Listed below are the formation energy, mean nearest-neighbour distance, density and band gap of 13 crystals that contain oxygen, as calculated using PBE+D3 and the SIESTA code.

| crystal | structure | formation energy (eV/atom) | mean nearest-neighbour distance (Å) | density (g/cm³) | band gap (eV) |
|---|---|---|---|---|---|
| Li4Cd2SiGeO8 | C2 | -2.000 | 1.845 | 4.1 | 2.6 |
| Bi2IBrO2 | P4mm | -1.232 | 2.690 | 7.8 | 1.5 |
| Si3GeAs4O2 | P1 | -0.595 | 1.991 | 4.0 | 0.7 |
| SrO2 | I4/mmm | -2.070 | 1.888 | 4.6 | 2.8 |
| AlGaO3 | R-3 | -2.461 | 1.896 | 5.1 | 3.7 |
| Cd2SnO4 | Pbam | -1.531 | 2.168 | 7.4 | 0.3 |
| KNaH2O2 | Pm | -1.423 | 1.468 | 2.0 | 2.9 |
| SiO2 | P3_121 | -2.674 | 1.634 | 2.7 | 5.8 |
| LaClO | P4/nmm | -3.307 | 2.643 | 5.4 | 4.0 |
| Si2SnS5O | P1 | -0.943 | 2.026 | 2.9 | 1.5 |
| ZnAl2O4 | spinel | -2.741 | 1.935 | 4.5 | 4.0 |
| Ge3SnO8 | P2 | -1.564 | 1.915 | 6.2 | 1.0 |
| Sb2IBrO2 | P4mm | -1.091 | 2.622 | 6.0 | 1.1 |

For most of the crystals, a larger band gap goes together with a lower formation energy. One departure from the trend involves Si2SnS5O and Cd2SnO4: Si2SnS5O has the larger band gap of the two (1.5 eV versus 0.3 eV) but the higher formation energy (-0.943 eV/atom versus -1.531 eV/atom). The formation energy is highest for Si3GeAs4O2 (-0.595 eV/atom) and lowest for LaClO (-3.307 eV/atom).